Here we collect 8 crystals that contain cobalt and list their mean nearest-neighbour distance, bulk modulus, Debye temperature and minimum optical phonon frequency. All values were calculated with MACE-MPA-0, using MACE.

```
crystal    structure  mean nearest-neighbour distance (Å)  bulk modulus (GPa)  elastic Debye temperature (K)  min. optical phonon at Γ (cm⁻¹)
TaCo2Ir       P4/mmm                                 2.65                 292                            432                              103
CoNiPt          P3m1                                 2.53                 216                            386                               89
CoCu3           Imm2                                 2.50                 145                            363                              104
Fe2CoNi9        Cmmm                                 2.50                 214                            517                              115
Co2NiRh         P3m1                                 2.49                 213                            462                              101
TiCo4Mo         R-3m                                 2.46                 178                            437                               63
Co8Si7Ge          Cm                                 2.29                 177                            521                               59
CrFeCo2N4         Cm                                 1.80                  84                            390                               54
```

In most cases, going to a crystal with a larger mean nearest-neighbour distance also brings a higher bulk modulus. CoCu3 and TiCo4Mo run against this: CoCu3 has the larger mean nearest-neighbour distance (2.50 Å against 2.46 Å), yet its bulk modulus is lower (145 GPa against 178 GPa).